### Results for crystals that contain scandium: density of states near the Fermi level and volume per atom

VASP was used to calculate density of states near the Fermi level and volume per atom at the rev-vdW-DF2 level for 10 crystals that contain scandium, and the table reports the values obtained. Mean atomic masses are obtained from the formulas, not from the calculations.

```
crystal	DOS within 0.2 eV of the Fermi level (states/eV per atom)	mean atomic mass (u)	volume per atom (Å³)
ScGe2BiS5 (R3m)	0.2	62.17	22.59
ScGa2BN4 (P-6m2)	0.2	31.41	15.11
Sc2Al (P6_3/mmc)	1.3	38.96	20.91
Sc2GeTe (R-3m)	0.2	72.54	23.04
ScInSbI (P-6m2)	0.9	102.11	31.33
ScGe2SbO5 (P3m1)	0.2	43.55	14.76
Sc3InB (Pm-3m)	0.9	52.10	20.21
ScGe2BiSe5 (P3m1)	0.2	88.23	25.14
ScGaGeTe4 (R3m)	0.4	99.67	28.21
ScInPI (P4mm)	0.1	79.41	29.98
```

- On the whole, volume per atom follows mean atomic mass. Entries with a higher mean atomic mass mostly show a larger volume per atom.
- The tendency does not hold for ScGe2SbO5 compared with ScGa2BN4. Although the mean atomic mass of ScGe2SbO5 is higher (43.55 u against 31.41 u), its volume per atom, 14.76 Å³, is smaller than the 15.11 Å³ of ScGa2BN4.
- Of all entries, ScInSbI has the largest volume per atom, 31.33 Å³, and ScGe2SbO5 the smallest, 14.76 Å³.
- For the subset of 3 crystals that contain indium, the average volume per atom is 27.17 Å³. The complementary subset averages 21.39 Å³.

Synthesizability is outside the scope of these calculations, and some of the crystals exist only on paper.